## Fermi velocity and volume per atom of crystals of four elements: calculated values

The table lists the Fermi velocity and volume per atom of 16 crystals of four elements, which I calculated with PBEsol in the unnamed plane-wave code.

\begin{tabular}{lrr}
\hline
crystal & mean Fermi velocity (×10⁵ m/s) & volume per atom (Å³) \\
\hline
HfVCN (R3m) & 4.1 & 10.2 \\
WMoSiB (P3m1) & 3.6 & 12.8 \\
AlRhRuMo (P4mm) & 5.0 & 13.7 \\
ZrHfCO (P3m1) & 4.2 & 12.1 \\
AlInBiP (R3m) & 4.2 & 28.1 \\
TaMoCN (P4/mmm) & 6.5 & 10.4 \\
AlCoCuIr (I-4m2) & 2.6 & 12.4 \\
CaHfAsBr (Pmm2) & 5.6 & 22.4 \\
GaInSbP (P3m1) & 3.6 & 27.0 \\
HfAlCoRh (P4mm) & 3.6 & 14.3 \\
TiNbRhMo (F-43m) & 3.4 & 15.3 \\
NbCuRhRu (P4mm) & 4.1 & 14.0 \\
TiTaAlW (P4mm) & 2.9 & 16.1 \\
MnCoNiPd (Pmm2) & 2.7 & 12.2 \\
MgGeBiN (P3m1) & 5.0 & 21.5 \\
InAuPdGe (P3m1) & 8.3 & 19.1 \\
\hline
\end{tabular}

- There is no clear pattern connecting the Fermi velocity with the volume per atom in these data.
- The volume per atom hardly separates HfVCN (10.2 Å³) from TaMoCN (10.4 Å³), but the Fermi velocity does, at 4.1 ×10⁵ m/s and 6.5 ×10⁵ m/s.
- The Fermi velocity ranges from 2.6 ×10⁵ m/s for AlCoCuIr to 8.3 ×10⁵ m/s for InAuPdGe.
- Split by whether they contain cobalt, the crystals give mean Fermi velocities of 3.0 ×10⁵ m/s (the 3 that do) and 4.7 ×10⁵ m/s (the rest).